Films that contain indium compared by band gap, ionisation energy and electron affinity

For 6 films that contain indium we give the band gap, ionisation energy and electron affinity. All values were computed with r2SCAN+SOC using the unnamed code. The crystal structures had previously been relaxed with PBE.

| crystal | crystal structure | film | band gap (eV) | ionisation energy (eV) | electron affinity (eV) |
|---|---|---|---|---|---|
| AlInP2(11-20) | R3m | 12.1 Å | 1.605 | 5.683 | 4.079 |
| In2Te2S(010) | Cm | 4.3 Å | 1.930 | 5.606 | 3.677 |
| InAs(110) | zinc blende | 4.4 Å | 1.795 | 5.345 | 3.550 |
| AlInSbN(11-20) | P3m1 | 3.9 Å | 1.741 | 5.297 | 3.557 |
| GaInSbP(11-20) | R3m | 6.4 Å | 0.382 | 5.056 | 4.674 |
| ScInN2(110) | P4/mmm | 9.2 Å | 0.300 | 3.951 | 3.650 |

Of all the entries, AlInP2(11-20) has the highest ionisation energy, at 5.683 eV. The lowest is that of ScInN2(110), at 3.951 eV. The ionisation energy and the band gap tend to rise together. Compare AlInP2(11-20) with InAs(110): the ionisation energy is 5.683 eV and 5.345 eV respectively, so AlInP2(11-20) has the higher ionisation energy, yet its band gap is smaller (1.605 eV against 1.795 eV).